## Calculated ionisation energy, band gap and electron affinity of films that contain selenium

For 11 films that contain selenium, the ionisation energy, band gap and electron affinity given below were calculated with LDA using VASP 6.6.1. The geometries used here come from an earlier relaxation with r2SCAN.

| crystal | crystal structure | film | ionisation energy (eV) | band gap (eV) | electron affinity (eV) |
|---|---|---|---|---|---|
| ThSeO(100) | P4/nmm | 8.0 Å | 4.89 | 1.703 | 3.185 |
| Zn4TeSe2S(100) | I-42m | 14.2 Å | 4.97 | 0.677 | 4.293 |
| Ge2TeSe(010) | Cm | 8.1 Å | 5.14 | 0.781 | 4.361 |
| MgCdSe2(11-20) | R-3m | 7.9 Å | 5.32 | 0.455 | 4.863 |
| InCuSe2(110) | I-42d | 6.1 Å | 5.42 | 0.719 | 4.697 |
| ZnCd2Te2Se(010) | Imm2 | 8.8 Å | 5.43 | 1.017 | 4.409 |
| Mg4Se3S(11-20) | P-6m2 | 8.9 Å | 5.66 | 2.118 | 3.545 |
| Cd2TeSe(100) | Pmn2_1 | 8.9 Å | 5.70 | 1.256 | 4.441 |
| InAgSe2(11-20) | P3m1 | 8.6 Å | 5.71 | 0.697 | 5.018 |
| BeCdHgSe3(11-20) | P3m1 | 8.1 Å | 5.89 | 1.248 | 4.642 |
| Zn2CdSe3(11-20) | P3m1 | 4.1 Å | 6.04 | 2.095 | 3.943 |

As the electron affinity increases, the band gap tends to decrease. Take BeCdHgSe3(11-20) and Zn4TeSe2S(100). The electron affinity of BeCdHgSe3(11-20) is larger, 4.642 eV against 4.293 eV, but its band gap, 1.248 eV, is larger than that of Zn4TeSe2S(100), 0.677 eV. Among the crystals listed, Mg4Se3S(11-20) has the largest band gap, at 2.118 eV, and MgCdSe2(11-20) the smallest band gap, at 0.455 eV.